**Crystals of space group Pmmm that contain silicon: calculated density and lattice parameter a**

The density and lattice parameter a shown here for 9 crystals of space group Pmmm that contain silicon were not measured but calculated, with SevenNet-l3i5 as implemented in SevenNet 0.13.0. The mean atomic mass required no calculation of the crystal and was obtained from the formula alone.

| crystal | density (g/cm³) | mean atomic mass (u) | a (Å) |
|---|---|---|---|
| Co3Pd3Si2 | 8.954 | 69.03 | 3.62 |
| Zr2HfSiO8 | 5.997 | 43.08 | 3.14 |
| Ti3TaSi4 | 5.996 | 54.61 | 3.59 |
| HfTi3Si4 | 5.851 | 54.30 | 3.82 |
| HfTi2SiO8 | 5.578 | 35.86 | 2.97 |
| Zr2SiGeO8 | 5.131 | 34.26 | 3.03 |
| Co3NiSi8 | 4.945 | 38.35 | 3.79 |
| Si3GeO8 | 4.682 | 23.74 | 2.74 |
| ZrTi3Si4 | 4.601 | 43.40 | 3.84 |

The largest lattice parameter a in the table was found for ZrTi3Si4 (3.84 Å), the smallest for Si3GeO8 (2.74 Å). In most cases, a higher mean atomic mass was accompanied by a larger lattice parameter a. This did not hold for Co3Pd3Si2 and ZrTi3Si4. The mean atomic mass of Co3Pd3Si2, 69.03 u, exceeded that of ZrTi3Si4, 43.40 u, but the lattice parameter a of Co3Pd3Si2 was smaller, at 3.62 Å against 3.84 Å.